For 7 crystals of two elements, this entry gives density and volume per atom as obtained from PBE calculations in VASP. The mean atomic mass is not a calculated result. It follows from the chemical formula.

| crystal | structure | mean atomic mass (u) | density (g/cm³) | volume per atom (Å³) |
|---|---|---|---|---|
| Hg2O | CdI2 type | 139.1 | 12.72 | 18.2 |
| Zr2Ti | cubic Laves | 76.8 | 5.77 | 22.1 |
| Sr3Si | P4/mmm | 72.7 | 3.45 | 35.0 |
| In3C2 | P-3m1 | 73.7 | 6.49 | 18.9 |
| Ti2Al | cubic Laves | 40.9 | 3.98 | 17.1 |
| Be6S | Im-3m | 12.3 | 1.42 | 14.3 |
| Si6Sn | P6/m | 41.0 | 3.94 | 17.3 |

The volume per atom ranges from 14.3 Å³ for Be6S to 35.0 Å³ for Sr3Si. The mean atomic mass and the volume per atom mostly rise together in this table. Hg2O runs against this tendency: its mean atomic mass of 139.1 u is higher than that of Sr3Si (72.7 u), yet its volume per atom, 18.2 Å³, is smaller than the 35.0 Å³ of Sr3Si. Sr3Si and In3C2 have nearly the same mean atomic mass, 72.7 u and 73.7 u, but clearly different volumes per atom, 35.0 Å³ and 18.9 Å³.